Outward shift of the neighbours and maximum shift of a host atom across a set of point defects in crystals that contain germanium

For 10 point defects in crystals that contain germanium I calculated the outward shift of the neighbours and maximum shift of a host atom with Tersoff, using LAMMPS 22 Jul 2025. The results are in the table.

| crystal | crystal structure | defect | mean outward shift of neighbours (Å) | max. shift of a host atom (Å) |
|---|---|---|---|---|
| Si3Ge2 | R3m | Ge vacancy (site 1 of 4), cell of 39 atoms | 0.14 | 0.18 |
| SiGe4 | C2/m | Si-on-Ge antisite (site 4 of 4), cell of 30 atoms | −0.03 | 0.03 |
| Si13Ge3 | Pm | Si vacancy (site 10 of 13), cell of 31 atoms | 0.19 | 0.19 |
| SiGe | P3m1 | Ge-on-Si antisite (site 1 of 6), cell of 48 atoms | 0.03 | 0.04 |
| Si3Ge | R3m | Si vacancy (next to 1 Ge and 3 Si), cell of 27 atoms | 0.22 | 0.25 |
| SiGe3 | P-4m2 | Ge vacancy (next to 2 Ge and 2 Si), cell of 31 atoms | 0.15 | 0.20 |
| SiGe9 | R3m | Si-on-Ge antisite (site 2 of 9), cell of 30 atoms | −0.03 | 0.04 |
| Si9Ge | Cm | Ge-on-Si antisite (site 1 of 9), cell of 30 atoms | 0.03 | 0.04 |
| SiGe15 | Pm | Ge vacancy (site 14 of 15), cell of 31 atoms | 0.09 | 0.10 |
| SiGe5 | I-4m2 | Ge-on-Si antisite, cell of 30 atoms | 0.03 | 0.03 |

Crystals with a larger outward shift of the neighbours mostly had a larger maximum shift of a host atom as well. The Ge-on-Si antisite in SiGe5 and the Si-on-Ge antisite in SiGe9 did not fit this. The outward shift of the neighbours of the Ge-on-Si antisite in SiGe5 was larger (0.03 Å against −0.03 Å), but its maximum shift of a host atom was smaller, 0.03 Å against 0.04 Å.